The following table gives calculated values for 15 point defects in crystals that contain zinc. The defect formation energy, maximum shift of a host atom and outward shift of the neighbours were computed with SevenNet-l3i5, and all runs were performed with SevenNet.

```
crystal      crystal structure                                                                      defect  defect formation energy (eV)  max. shift of a host atom (Å)  mean outward shift of neighbours (Å)
Mg3ZnO4                   Cmmm  Mg-on-Zn antisite, −1% biaxial strain in the (001) plane, cell of 32 atoms                        -2.828                            0.0                                -0.030
Mg7Zn                    P-6m2                                         Mg-on-Zn antisite, cell of 72 atoms                         0.007                            0.1                                 0.063
ZnAg3                     Cmmm                       Ag vacancy (next to 10 Ag and 2 Zn), cell of 31 atoms                         0.573                            0.1                                -0.048
Zn6TeSe3S2                P3m1                            Se-on-S antisite (site 2 of 2), cell of 36 atoms                         0.060                            0.1                                 0.098
Zn2SiGeN4                   Pc                                         Si-on-Ge antisite, cell of 32 atoms                        -2.255                            0.1                                -0.099
BaZnAsF                 P4/nmm                                                Zn vacancy, cell of 31 atoms                         1.158                            0.2                                 0.023
ZnGaTlO4                   R3m                                         Ga-on-Tl antisite, cell of 28 atoms                        -2.444                            0.2                                -0.197
ZnHgSeS                    R3m                                                Zn vacancy, cell of 27 atoms                         1.994                            0.2                                 0.064
MgZn2CdO4                 P3m1                                  O vacancy (next to 4 Zn), cell of 31 atoms                         4.059                            0.3                                -0.102
Cu2ZnSnS4                  I-4                                          Sn-on-S antisite, cell of 32 atoms                         1.805                            0.4                                 0.240
Zn5CdO6                     R3                                  Zn vacancy (site 1 of 3), cell of 23 atoms                         5.183                            0.5                                 0.293
Na2ZnS2                   Ibam                                                 S vacancy, cell of 29 atoms                         2.923                            0.5                                -0.286
ZnCdSeS                   P3m1                        Se vacancy (next to 3 Cd and 1 Zn), cell of 31 atoms                         2.180                            0.6                                -0.314
Zn3Al2Ge3N8               Cmm2                                  Ge vacancy (site 2 of 2), cell of 31 atoms                         3.764                            1.0                                 0.565
Zn3Cd2Te2S3                R3m                                  Te vacancy (site 2 of 2), cell of 29 atoms                         2.729                            1.3                                -0.097
```

Crystals with a larger maximum shift of a host atom tend to have a higher defect formation energy as well, although the relation is not strict. The Se vacancy in ZnCdSeS and the O vacancy in MgZn2CdO4 form an exception: the larger maximum shift of a host atom belongs to the Se vacancy in ZnCdSeS (0.6 Å, compared with 0.3 Å), whereas its defect formation energy (2.180 eV) is lower than that of the O vacancy in MgZn2CdO4 (4.059 eV). The defect formation energy ranges from -2.828 eV for the Mg-on-Zn antisite in Mg3ZnO4 to 5.183 eV for the Zn vacancy in Zn5CdO6. The defects are neutral, and their energies refer to atoms exchanged with the pure elements.